## The minimum direct gap and effective electron mass of crystals that contain zirconium

We calculated the minimum direct gap and effective electron mass of 6 crystals that contain zirconium with r2SCAN+D3(BJ)-ATM in the unnamed code. The table reports the results. The crystal structures had been relaxed beforehand with a different method, r2SCAN. Unlike the other columns, the mean atomic mass requires no calculation beyond the formula.

\begin{tabular}{lrrrr}
\hline
crystal & structure & mean atomic mass (u) & minimum direct gap (eV) & electron mass (mₑ) \\
\hline
ZrHf2SnO8 & R3m & 57.91 & 3.61 & 1.52 \\
ZrHf2SiO8 & R3m & 50.36 & 2.92 & 1.34 \\
Zr3HfO8 & C222 & 48.35 & 4.63 & 0.66 \\
Zr4HfO10 & R-3m & 46.89 & 4.24 & 0.93 \\
ZrSiC2 & P3m1 & 35.83 & 1.22 & 0.75 \\
ZrTi3O8 & Pm & 30.23 & 3.62 & 1.69 \\
\hline
\end{tabular}

In these data, the effective electron mass and the minimum direct gap appear unrelated.